**Results for crystals that contain zirconium: volume per atom, density and formation energy**

Below are volume per atom, density and formation energy for 9 crystals that contain zirconium, as obtained from calculations with PBEsol in VASP.

```
crystal,volume per atom (Å³),density (g/cm³),formation energy (eV/atom)
Zr2As2S (P6_3/mmc),21.401,5.65,-0.873
ZrHf2PdSi4 (Pm),16.523,8.38,-0.690
ZrHf3Si6Ge2 (C2),16.213,8.03,-0.606
Zr2PC (R-3m),15.267,6.13,-1.161
Zr4Ni4Si3Ge (Pm),14.769,7.09,-0.953
Zr3Hf3SiC2N3 (Cm),13.067,9.57,-1.261
Zr4C3N (Pm-3m),12.509,6.89,-1.232
ZrGeSn2O8 (Pm),11.663,6.28,-2.168
ZrNb6N7 (R-3m),10.660,8.31,-1.320
```

The volume per atom ranges from 10.660 Å³ for ZrNb6N7 to 21.401 Å³ for Zr2As2S. Where the formation energy is higher, the volume per atom is usually larger too. Compared with Zr2As2S, ZrHf3Si6Ge2 has a higher formation energy (−0.606 eV/atom against −0.873 eV/atom) but a smaller volume per atom (16.213 Å³ against 21.401 Å³), contrary to the tendency.